For 7 films that contain zinc, surface energy, minimum direct gap, ionisation energy and electron affinity were calculated with PBE using VASP. The results are given below.

| crystal | crystal structure | film | surface energy (J/m²) | minimum direct gap (eV) | ionisation energy (eV) | electron affinity (eV) |
|---|---|---|---|---|---|---|
| Zn2CdO3(11-20) | P3m1 | 5.1 Å | 0.72 | 1.18 | 5.747 | 4.6 |
| ZnHgTeS(11-20) | P3m1 | 8.6 Å | 0.14 | 1.14 | 5.559 | 4.4 |
| HgZnTe2(11-20) | P3m1 | 6.8 Å | 0.12 | 1.43 | 5.341 | 3.9 |
| MgZnCdTe3(11-20) | P3m1 | 9.1 Å | 0.23 | 1.77 | 5.455 | 3.7 |
| TiZnO3(010) | Pna2_1 | 5.1 Å | 0.88 | 2.94 | 6.494 | 3.6 |
| MgZnO2(100) | Ama2 | 4.9 Å | 1.30 | 1.82 | 5.353 | 3.5 |
| Mg2ZnO3(010) | Immm | 8.6 Å | 0.79 | 2.38 | 5.027 | 2.7 |

Crystals with a larger minimum direct gap tend to have a smaller electron affinity. Zn2CdO3(11-20) and ZnHgTeS(11-20) do not follow this tendency. Zn2CdO3(11-20) has the larger minimum direct gap (1.18 eV against 1.14 eV), but its electron affinity is larger (4.6 eV against 4.4 eV). Zn2CdO3(11-20) has the largest electron affinity, at 4.6 eV. Mg2ZnO3(010) has the smallest, at 2.7 eV. Mean electron affinity: 3.3 eV for the 3 crystals that contain magnesium, 4.1 eV for the remaining ones.